**Table of refractive index and birefringence for crystals of space group R-3m**

In this experiment 8 crystals of space group R-3m were calculated with r2SCAN in the unnamed code, and their refractive index and birefringence are set out below. Only the mean atomic mass is not a computed value. It is given by the formula of each crystal.

| crystal | long-wavelength refractive index | mean atomic mass (u) | birefringence, extraordinary less ordinary index |
|---|---|---|---|
| GaAlN2 | 2.4 | 31.2 | 0.01 |
| CdCN2 | 2.0 | 38.1 | 0.65 |
| Ca3Ta2O8 | 1.8 | 46.9 | 0.04 |
| KYS2 | 2.1 | 48.0 | −0.24 |
| Sr3Ta2O8 | 1.8 | 57.9 | 0.03 |
| Ba3Ta2O8 | 1.9 | 69.4 | 0.03 |
| AgBiO2 | 2.4 | 87.2 | −0.27 |
| BaSrTe2 | 2.3 | 120.0 | 0.01 |

The birefringence ranges from -0.27 for AgBiO2 to 0.65 for CdCN2. On the whole, the refractive index is lower where the birefringence is higher. The tendency fails for CdCN2 relative to Sr3Ta2O8: the birefringence is higher for CdCN2 (0.65, as against 0.03), whereas the refractive index is higher (2.0, as against 1.8).